Using r2SCAN in the unnamed plane-wave code, we calculated the change in volume per atom and maximum gap near the Fermi level of 10 point defects in crystals that contain boron, and the results are listed below.

```
crystal     crystal structure                      defect  change in volume (%)  max. gap near the Fermi level (eV)
SrB2C2                 I4/mcm  Ga-doped, cell of 40 atoms                  3.17                               0.255
Ga3B4P7                 I-4m2                      25% Sn                 13.05                               0.349
AlGaBAs3                 P3m1  Zn-doped, cell of 54 atoms                 -0.33                               0.482
CuBSe2                  I-42d                       5% Bi                  1.93                               1.112
BSbO4                I4_1/amd                      25% Mo                 -0.35                               1.381
AlGa3InBP6                 P1  As-doped, cell of 48 atoms                  0.44                               1.450
CuBS2                   I-42d  Cd-doped, cell of 40 atoms                  1.89                               1.842
BaGeB2O6                  R-3   S-doped, cell of 40 atoms                  3.31                               4.068
BN                zinc blende  Al-doped, cell of 54 atoms                  2.69                               4.835
ScB3O6                     C2  Mg-doped, cell of 40 atoms                  0.36                               5.069
```

No clear pattern connects change in volume per atom with maximum gap near the Fermi level across the table. The table spans maximum gap near the Fermi level values from 0.255 eV for Ga-doped SrB2C2 up to 5.069 eV for Mg-doped ScB3O6.